Calculated volume per atom and elastic constant C44 for crystals that contain oxygen

Each row holds one of 11 crystals that contain oxygen, with its volume per atom and elastic constant C44 as calculated by LDA in SIESTA.

| crystal | structure | volume per atom (Å³) | C44 (GPa) |
|---|---|---|---|
| LiIn3O2 | R-3m | 18.8 | 3.7 |
| Na3LiO2 | R-3m | 17.2 | 2.5 |
| PbO | rock salt | 17.1 | 32.8 |
| YAgO2 | R-3m | 15.8 | 9.9 |
| CaAg2GeO4 | I-42m | 14.6 | 7.7 |
| CsNbO3 | cubic perovskite | 13.5 | 117.2 |
| In3BiO6 | R3 | 13.4 | 53.8 |
| BaSrNb2O6 | P4/mmm | 13.0 | 77.3 |
| BaMoO3 | cubic perovskite | 12.7 | 98.7 |
| SnO2 | P4_2/mnm | 12.2 | 83.5 |
| LiBiO3 | R3c | 11.4 | 77.3 |

CsNbO3 has the highest elastic constant C44 in the table, at 117.2 GPa, and Na3LiO2 has the lowest, at 2.5 GPa. The elastic constant C44 and the volume per atom tend to move in opposite directions: a higher elastic constant C44 usually comes with a smaller volume per atom. CsNbO3 breaks the pattern relative to LiBiO3. Its elastic constant C44 is higher (117.2 GPa against 77.3 GPa), while its volume per atom is larger (13.5 Å³ against 11.4 Å³).

LDA usually gives volumes slightly smaller than measured ones, and so densities slightly too high.